# Crystals that contain copper: density and shear modulus

The table lists the density and shear modulus of 7 crystals that contain copper, calculated with PET-OMAD-S in UPET 0.3.1.

```
crystal,structure,density (g/cm³),shear modulus (GPa)
Cu3AgRu4,R-3m,11.1,76.27
GaCu7,P2/m,9.1,43.85
AlCu,P4/mmm,5.8,45.46
Al2CuPt,P-6m2,9.2,47.38
Al6CuRu2,C2/m,5.7,54.93
Li2CuSn,F-43m,5.4,29.96
Al2Cu,I4/mcm,4.5,35.32
```

In general, the shear modulus increases with the density, though not in every case. GaCu7 and Al6CuRu2 go against this. GaCu7 has the higher density (9.1 g/cm³ against 5.7 g/cm³), yet its shear modulus, 43.85 GPa, is lower than that of Al6CuRu2, 54.93 GPa. The 4 crystals that contain aluminium have a mean density of 6.3 g/cm³, the others one of 8.5 g/cm³.